**Calculated mean nearest-neighbour distance, formation energy, density of states near the Fermi level and density of crystals of space group Imm2**

The table below gathers 9 crystals of space group Imm2 and gives their mean nearest-neighbour distance, formation energy, density of states near the Fermi level and density, all calculated with rev-vdW-DF2 in VASP.

| crystal | mean nearest-neighbour distance (Å) | formation energy (eV/atom) | DOS within 0.2 eV of the Fermi level (states/eV per atom) | density (g/cm³) |
|---|---|---|---|---|
| AlPd3Pb2I2 | 2.78 | −0.328 | 0.33 | 7.98 |
| PtGe3Se2S2 | 2.57 | −0.203 | 0.28 | 6.71 |
| SiGe5Sn4 | 2.60 | 0.072 | 0.10 | 5.11 |
| HfSi4Ge2C3 | 2.02 | 0.104 | 0.24 | 5.32 |
| Si4Ge2SnC3 | 2.04 | 0.229 | 0.17 | 4.23 |
| TaSi2C3 | 1.82 | 0.282 | 0.22 | 6.53 |
| Si3C2 | 1.97 | 0.438 | 0.14 | 2.92 |
| Ge3C2 | 2.09 | 0.685 | 0.16 | 5.67 |
| Sn3C2 | 2.31 | 0.902 | 0.43 | 6.63 |

In most cases, the crystals with the higher density of states near the Fermi level are also the ones with the higher density. HfSi4Ge2C3 and TaSi2C3 go against the tendency: HfSi4Ge2C3 has the higher density of states near the Fermi level of the two (0.24 states/eV per atom against 0.22 states/eV per atom), while its density is lower (5.32 g/cm³ against 6.53 g/cm³).